Using SevenNet with SevenNet-0, I calculated the lattice parameter c, density and mean nearest-neighbour distance of 10 crystals of space group Pmmm that contain silicon, and these are the values.

| crystal | c (Å) | density (g/cm³) | mean nearest-neighbour distance (Å) |
|---|---|---|---|
| Si3GeO8 | 6.084 | 4.665 | 1.800 |
| HfSiGe2O8 | 6.431 | 6.567 | 1.885 |
| SiGe2SnO8 | 6.443 | 5.773 | 1.881 |
| ZrSiGe2O8 | 6.480 | 5.290 | 1.886 |
| Ti2SiSnO8 | 6.604 | 4.830 | 1.919 |
| HfTi2SiO8 | 6.607 | 5.594 | 1.918 |
| Hf2SiSnO8 | 6.748 | 7.578 | 1.970 |
| ZrHfSiSnO8 | 6.767 | 6.442 | 1.974 |
| Zr2SiSnO8 | 6.814 | 5.348 | 1.974 |
| CoNi3Si8 | 7.685 | 4.800 | 2.326 |

At the top of the range in lattice parameter c is CoNi3Si8 with 7.685 Å, at the bottom Si3GeO8 with 6.084 Å. Broadly, the lattice parameter c rises with the mean nearest-neighbour distance across the table, though not in every case. HfSiGe2O8 and SiGe2SnO8 go against this. HfSiGe2O8 has the larger mean nearest-neighbour distance of the two (1.885 Å against 1.881 Å), but its lattice parameter c of 6.431 Å is smaller than the 6.443 Å of SiGe2SnO8. Taking the 4 crystals that contain germanium separately, I get a mean lattice parameter c of 6.359 Å. The other crystals average 6.871 Å. Replacing one element by the next in its group, as in Ti2SiSnO8 6.604 Å, Zr2SiSnO8 6.814 Å, Hf2SiSnO8 6.748 Å, moves the lattice parameter c up and down rather than steadily.